### Point defects in crystals that contain tin: gap between filled and empty levels and defect formation energy

This table holds gap between filled and empty levels and defect formation energy of 13 point defects in crystals that contain tin. None of it is measured. I calculated everything with r2SCAN+rVV10 in VASP.

```
crystal     crystal structure                                                       defect  gap between filled and empty levels (eV)  defect formation energy (eV)
PtSn3Se8                P-3m1                   Se vacancy (site 4 of 4), cell of 35 atoms                                      0.34                          1.50
GeSnSeS                    Pm   S-on-Se antisite (next to 2 Ge and 1 Sn), cell of 32 atoms                                      0.85                         −0.17
GeSnO2                 P4/nmm                   O vacancy (next to 4 Ge), cell of 31 atoms                                      0.18                          4.41
Ge3SnSe3S                  Pm          Ge vacancy (next to 1 S and 2 Se), cell of 31 atoms                                      0.00                          1.43
Ge4SnTe4Se                R3m                   Ge vacancy (site 4 of 4), cell of 29 atoms                                      0.00                          0.34
Hf2SiSnO8               I-4m2                   Hf vacancy (8-fold site), cell of 23 atoms                                      1.44                         19.44
PbSnS2                   Amm2             Sn-on-S antisite (5-fold site), cell of 24 atoms                                      0.00                          2.84
HfPtSn2S8                P3m1                   Sn vacancy (site 1 of 2), cell of 35 atoms                                      0.16                          3.68
PtSnSe2S2                  Pm  Pt-on-Se antisite (next to 2 Pt and 1 Sn), cell of 24 atoms                                      0.86                          1.53
PtSn2Se3S3                 Cm                                 Pt vacancy, cell of 35 atoms                                      0.00                          5.29
Ge2Sn2Se3S                 Pm                   Se vacancy (site 3 of 6), cell of 31 atoms                                      0.27                          2.60
CdSn5S6                    Pm            Cd-on-Sn antisite (site 3 of 5), cell of 24 atoms                                      0.84                          0.24
Si2GeSn                 P-4m2                          Si-on-Sn antisite, cell of 32 atoms                                      0.41                         −0.31
```

In this table the gap between filled and empty levels does not follow the defect formation energy in any clear way. The defects are neutral, and their energies are for atoms exchanged with the pure elements.